# Computed density and volume per atom in crystals that contain nickel

Using the unnamed code with PBEsol+D3(BJ), I calculated the density and volume per atom of 6 crystals that contain nickel, as listed below. The mean atomic mass was derived from the formula rather than from the runs.

| crystal | density (g/cm³) | mean atomic mass (u) | volume per atom (Å³) |
|---|---|---|---|
| NiSi2 (fluorite) | 5.010 | 38 | 12.7 |
| AlNi (CsCl type) | 6.273 | 43 | 11.3 |
| NiSi (P2_13) | 6.668 | 43 | 10.8 |
| TiNi (CsCl type) | 7.016 | 53 | 12.6 |
| FeNi (P4/mmm) | 9.081 | 57 | 10.5 |
| ZnNi (CsCl type) | 9.468 | 62 | 10.9 |

The lowest density belonged to NiSi2 (5.010 g/cm³) and the highest density to ZnNi (9.468 g/cm³). Crystals with a higher mean atomic mass mostly had a higher density as well.